Calculated volume per atom and density for 16 crystals of four elements are tabulated here. Method: LDA, program: VASP. Mean atomic mass comes from the formula alone, not from the calculations.

```
crystal              mean atomic mass (u)  volume per atom (Å³)  density (g/cm³)
CaAlSiH (P3m1)                       24.0                16.208             2.46
Be2SiSnN4 (I-42m)                    27.6                 9.398             4.88
Ti2Cr2SiC3 (P3m1)                    33.0                10.038             5.46
Y2ZrSiO7 (Cm)                        37.2                14.097             4.38
LuScNb2O8 (I-4m2)                    44.5                13.036             5.67
Mg6Te2SeS3 (P31m)                    48.0                25.655             3.11
RbNaPb2F6 (P4/mmm)                   63.7                19.083             5.54
Ba2ZrHfO6 (P4/mmm)                   64.0                14.219             7.48
GaIn2AsP2 (Imm2)                     72.7                23.814             5.07
YGeSbSe4 (I-4m2)                     85.6                25.137             5.65
TaAlCoRu (Pmmm)                      92.0                13.361            11.43
Zr10SiSb6As (P-31m)                  97.0                20.149             7.99
La2AlGaAg4 (R-3m)                   100.8                20.616             8.11
LaYBi2Se4 (P4/mmm)                  120.2                26.492             7.53
NiAuSnSb (P3m1)                     124.0                19.091            10.79
SiGePb6O2 (P4/mmm)                  137.6                23.208             9.84
```

Of all entries, TaAlCoRu has the highest density at 11.43 g/cm³, while CaAlSiH has the lowest at 2.46 g/cm³. Crystals with a higher density mostly have a higher mean atomic mass.

Not every pair follows this. For LuScNb2O8 the density is 5.67 g/cm³, for GaIn2AsP2 it is 5.07 g/cm³, yet the mean atomic mass of LuScNb2O8, at 44.5 u, is lower than the 72.7 u of GaIn2AsP2. Density equals mean atomic mass over volume per atom. GaIn2AsP2 has heavier atoms than LuScNb2O8, but they take up 23.814 Å³ against 13.036 Å³, and that is why GaIn2AsP2 ends up less dense. A further exception: Ti2Cr2SiC3 has the higher density (5.46 g/cm³ against 3.11 g/cm³), yet its mean atomic mass is lower than that of Mg6Te2SeS3 (33.0 u against 48.0 u). Mg6Te2SeS3 is less dense than Ti2Cr2SiC3 despite heavier atoms. The cause is the volume per atom, 25.655 Å³ for Mg6Te2SeS3 and 10.038 Å³ for Ti2Cr2SiC3, as density depends only on mass and volume per atom. The density of Ba2ZrHfO6 is 7.48 g/cm³, that of LaYBi2Se4 is 7.53 g/cm³, nearly the same. The mean atomic mass is 64.0 u for Ba2ZrHfO6 but 120.2 u for LaYBi2Se4. Measured volumes are usually slightly larger than those from LDA, so measured densities are slightly lower.